Using r2SCAN+rVV10 as implemented in VASP, we obtain the lattice parameter a and density of 14 crystals of the CsCl type, shown in the table.

```
crystal   a (Å)  density (g/cm³)
FePt     3.0423            14.80
TiIr     3.0994            13.39
TiPt     3.1560            12.83
TiAu     3.2483            11.86
ScPt     3.2783            11.31
TaAl     3.2035            10.50
CdAg     3.3274             9.93
TiRh     3.0870             8.51
FeCo     2.8279             8.43
LiPb     3.5187             8.16
LaIn     3.9391             6.89
LaZn     3.7338             6.52
CsBr     4.2677             4.55
CsCl     4.0881             4.09
```

Of all crystals listed, FePt shows the highest density, at 14.80 g/cm³, while CsCl shows the lowest, at 4.09 g/cm³. Crystals with a larger lattice parameter a tend to have a lower density, although the trend is not strict.

The tendency does not hold for TiAu and FeCo. With a lattice parameter a of 3.2483 Å, TiAu exceeds FeCo (2.8279 Å) in this respect, but its density of 11.86 g/cm³ is higher than that of FeCo, which is 8.43 g/cm³. ScPt also departs from the trend. It has the larger lattice parameter a (3.2783 Å against 3.0870 Å for TiRh), yet its density is higher (11.31 g/cm³ against 8.51 g/cm³). Averaged over the 3 crystals that contain platinum, the density is 12.98 g/cm³, compared with 8.44 g/cm³ for the rest.